**Calculated effective electron mass and band gap for crystals that contain yttrium**

The table gives calculated values of the effective electron mass and band gap for 11 crystals that contain yttrium. The calculations were done in VASP 6.6.1 with rSCAN. The crystal structures used here had been relaxed beforehand with a different method, r2SCAN. The column with the mean atomic mass follows from the formula alone and is not a calculated result.

| crystal | structure | mean atomic mass (u) | electron mass (mₑ) | band gap (eV) |
|---|---|---|---|---|
| Y2ScInO6 | R3 | 43.36 | 0.488 | 4.47 |
| YAgO2 | R-3m | 57.19 | 0.616 | 2.86 |
| YAlO3 | Cm | 32.78 | 0.791 | 2.80 |
| LaYCu2O4 | P2/m | 52.36 | 0.676 | 2.62 |
| YScInN3 | Imm2 | 48.45 | 0.425 | 1.60 |
| YScGaN3 | Imm2 | 40.93 | 0.388 | 1.34 |
| YZrNO2 | Pmma | 45.23 | 0.475 | 1.29 |
| YScBN3 | Imm2 | 31.12 | 0.432 | 1.09 |
| Y3Sc2AlN6 | Cm | 38.97 | 0.253 | 0.71 |
| YSc4GaN6 | Cm | 35.21 | 0.277 | 0.69 |
| YSc4AlN6 | Cm | 31.65 | 0.254 | 0.53 |

- Among these crystals, the effective electron mass is largest for YAlO3 (0.791 mₑ) and smallest for Y3Sc2AlN6 (0.253 mₑ).
- There is a general tendency for the effective electron mass and the band gap to rise together, so a larger effective electron mass usually comes with a larger band gap.
- YAlO3 and Y2ScInO6 go against this tendency. YAlO3 has the larger effective electron mass of the two (0.791 mₑ against 0.488 mₑ), but its band gap (2.80 eV) is smaller than that of Y2ScInO6 (4.47 eV).
- A mean effective electron mass of 0.358 mₑ is found for the 7 crystals that contain nitrogen, while the other crystals have a mean of 0.643 mₑ.